### Single layers that contain sulfur compared by density of states near the Fermi level and mean nearest-neighbour distance

This table holds calculated values of density of states near the Fermi level and mean nearest-neighbour distance for 12 single layers that contain sulfur. The calculations used PBE and were run in VASP.

```
crystal	DOS within 0.2 eV of the Fermi level (states/eV per atom)	mean nearest-neighbour distance (Å)
NbRuS4	0.323	2.39
TaRe2SeS5	0.401	2.41
TaNb2VS8	0.561	2.44
Ta4ReS10	0.485	2.45
NbMoSeS3	0.468	2.45
Re2Se3S	0.267	2.46
ZrMoS4	0.596	2.46
GaAuSeS	0.623	2.46
Nb2TeS3	0.809	2.52
MoSnSe3S	0.402	2.53
TiTeS	0.412	2.54
TaSnSe2S2	0.413	2.57
```

- The density of states near the Fermi level is highest for Nb2TeS3 at 0.809 states/eV per atom and lowest for Re2Se3S at 0.267 states/eV per atom.
- We find no clear link between the density of states near the Fermi level and the mean nearest-neighbour distance for this set of crystals.
- Crystals that contain rhenium (3 in the table) reach a mean density of states near the Fermi level of 0.384 states/eV per atom, compared with 0.512 states/eV per atom for the rest.